### The Poisson's ratio, maximum zone-centre phonon frequency without LO shift, volume per atom and elastic constant C33 of crystals that contain silicon

This table covers 10 crystals that contain silicon. For each, the Poisson's ratio, maximum zone-centre phonon frequency without LO shift, volume per atom and elastic constant C33 were computed with PBEsol. VASP was used.

```
crystal,structure,Poisson's ratio,"max. phonon at Γ, no LO shift (cm⁻¹)",volume per atom (Å³),C33 (GPa)
HfTiSi,P4/nmm,0.30,366.88,16.722,313.6
Si5C,I-4m2,0.25,585.48,16.357,200.1
PdSi2,I4/mcm,0.39,391.09,14.672,231.6
Si4SnC5,R3m,0.20,920.35,11.399,493.6
HfSiS,P4/nmm,0.22,376.12,16.161,262.6
BaSi2,P-3m1,0.23,413.76,24.648,75.9
SrSiAs2,I-42d,0.32,400.73,24.765,46.6
MgSiN2,I-42d,0.27,866.06,10.611,195.1
CdAg2SiS4,I-42m,0.38,497.60,21.576,85.3
ZnCu2SiSe4,I-42m,0.32,397.76,20.814,97.8
```

Of all entries, the elastic constant C33 of Si4SnC5 is highest (493.6 GPa). That of SrSiAs2 is lowest (46.6 GPa). A tendency is seen between elastic constant C33 and volume per atom. Where the elastic constant C33 is higher, the volume per atom is mostly smaller. One exception is HfTiSi compared with MgSiN2: HfTiSi has the higher elastic constant C33 of the two (313.6 GPa against 195.1 GPa), yet its volume per atom is larger (16.722 Å³ against 10.611 Å³).